Listed below are the band gap and surface energy of 16 films with (100) faces. All values were calculated with r2SCAN+D3(BJ) in the unnamed plane-wave code.

| crystal | crystal structure | film | band gap (eV) | surface energy (J/m²) |
|---|---|---|---|---|
| LaSbO4(100) | Pbcn | 8.1 Å | 3.1 | 1.455 |
| Zr2SiGe(100) | Pmn2_1 | 7.6 Å | 0.0 | 2.015 |
| Li2Mg(100) | Cmcm | 12.2 Å | 0.0 | 0.759 |
| BaBiClO2(100) | Cmcm | 11.6 Å | 2.3 | 1.040 |
| BaCdPF(100) | P4/nmm | 6.6 Å | 1.0 | 0.909 |
| CdSO4(100) | Pmn2_1 | 16.3 Å | 3.7 | 0.618 |
| AlGa4P5(100) | Imm2 | 3.9 Å | 2.2 | 0.880 |
| LaScO3(100) | Pnma | 11.5 Å | 4.0 | 1.476 |
| SiC(100) | C2/m | 10.0 Å | 1.0 | 1.574 |
| GaAlN2(100) | P-4m2 | 14.1 Å | 2.6 | 2.523 |
| Sr2Cu3O5(100) | Cmmm | 3.9 Å | 0.0 | 1.295 |
| NaScZn4N4(100) | P2/m | 11.5 Å | 1.2 | 1.072 |
| Zn4CdTe4Se(100) | Imm2 | 4.3 Å | 2.7 | 0.379 |
| Sr2HfSnO6(100) | I4/m | 11.3 Å | 3.3 | 1.587 |
| IrO2(100) | P4_2/mnm | 4.5 Å | 0.0 | 2.468 |
| Mg3RuC4(100) | Immm | 5.1 Å | 0.0 | 1.619 |

In the table, the highest surface energy belongs to GaAlN2(100) (2.523 J/m²) and the lowest surface energy to Zn4CdTe4Se(100) (0.379 J/m²). In this set, the band gap does not follow the surface energy in any clear way.